## Change in volume per atom, density of states near the Fermi level and distance to the site's neighbours calculated for point defects in crystals that contain tantalum

A table of 10 point defects in crystals that contain tantalum is given below, with the change in volume per atom, density of states near the Fermi level and distance to the site's neighbours of each. These quantities were computed with PBEsol, and VASP 6.6.1 was used for the calculations.

\begin{tabular}{lrrrrr}
\hline
crystal & crystal structure & defect & change in volume (\%) & DOS within 0.4 eV of the Fermi level (states/eV per atom) & mean distance to neighbours (Å) \\
\hline
TaFe2 & P6\_3/mmc & 12.5\% Zn & 3.446 & 1.09 & 2.4297 \\
TiTa3Mo4 & Cmm2 & 6.25\% Hf & 0.949 & 0.92 & 2.9667 \\
TaMoC2 & P-6m2 & 11.1\% Nb & -0.010 & 0.51 & 2.2621 \\
TaNb2CN2 & I4mm & S-doped, cell of 30 atoms & 3.277 & 0.39 & 2.4852 \\
TaNbN2 & P-6m2 & 25\% F & 17.908 & 0.35 & 2.5360 \\
TaNbB2 & Amm2 & 7.14\% Cl & 2.326 & 0.34 & 2.3230 \\
YTaSi2 & Pmc2\_1 & 12.5\% Hf & 0.850 & 0.33 & 2.8035 \\
TiTa2C3 & P-3m1 & N-doped, cell of 24 atoms & -0.384 & 0.33 & 2.2017 \\
TaNb3N4 & Pmm2 & 8.33\% V & -1.099 & 0.22 & 2.1553 \\
TaWCN & Pmm2 & 25\% O, −2\% biaxial strain in the (001) plane & 0.084 & 0.12 & 2.2029 \\
\hline
\end{tabular}

It can be seen that change in volume per atom and distance to the site's neighbours mostly rise together: the crystals with a larger change in volume per atom usually have a larger distance to the site's neighbours. The trend does not hold everywhere. Compared with TiTa3Mo4 with 6.25% Hf, TaFe2 with 12.5% Zn has a larger change in volume per atom (3.446 % against 0.949 %), but its distance to the site's neighbours is smaller (2.4297 Å against 2.9667 Å). Another exception is seen when S-doped TaNb2CN2 is compared with YTaSi2 with 12.5% Hf. Although the change in volume per atom of S-doped TaNb2CN2 is larger (3.277 % versus 0.850 %), the distance to the site's neighbours of S-doped TaNb2CN2 is smaller, with 2.4852 Å against 2.8035 Å. For TaNbN2 with 25% F, the change in volume per atom is largest in the table, at 17.908 %. For TaNb3N4 with 8.33% V, it is smallest, at -1.099 %. If only the 4 crystals that contain niobium are considered, a mean change in volume per atom of 5.603 % is obtained, compared with 0.823 % for the remaining crystals.